## Calculated change in volume per atom and density of states near the Fermi level for point defects in crystals that contain nickel

For 13 point defects in crystals that contain nickel, change in volume per atom and density of states near the Fermi level were calculated with PBEsol using VASP. The results are tabulated below.

| crystal | crystal structure | defect | change in volume (%) | DOS within 0.4 eV of the Fermi level (states/eV per atom) |
|---|---|---|---|---|
| NiSi | P2_13 | 25% Ge | 3.4 | 0.382 |
| NiSb | NiAs type | 25% Fe | -0.9 | 0.646 |
| YNi4B | P6/mmm | 25% Sc | -1.4 | 0.550 |
| Co3NiSi8 | I4/mmm | 6.25% Ge | 0.9 | 0.258 |
| InNi | CsCl type | Zn-doped, cell of 32 atoms | -1.4 | 0.489 |
| NiPdSi2 | Pmc2_1 | 12.5% Li | -0.5 | 0.286 |
| CaHfNi10 | P6/mmm | 10% Cd | 6.3 | 0.998 |
| Ni4Si3Ge | R3 | 25% Pd | 6.5 | 0.397 |
| Ni3PdSi4 | Pm | 16.7% Zn | 3.4 | 0.331 |
| NiS | R3m | 16.7% Cu | 2.1 | 0.583 |
| CaNi4Si2Pb | P-6m2 | Fe-doped, cell of 32 atoms | 0.0 | 0.626 |
| Ni2CuO4 | spinel | 25% Pd | 4.5 | 0.477 |
| Al3NiRu2 | Cmmm | 25% Au, +0.75% biaxial strain in the (001) plane | 1.4 | 0.352 |

The density of states near the Fermi level and the change in volume per atom show no clear relation in this table.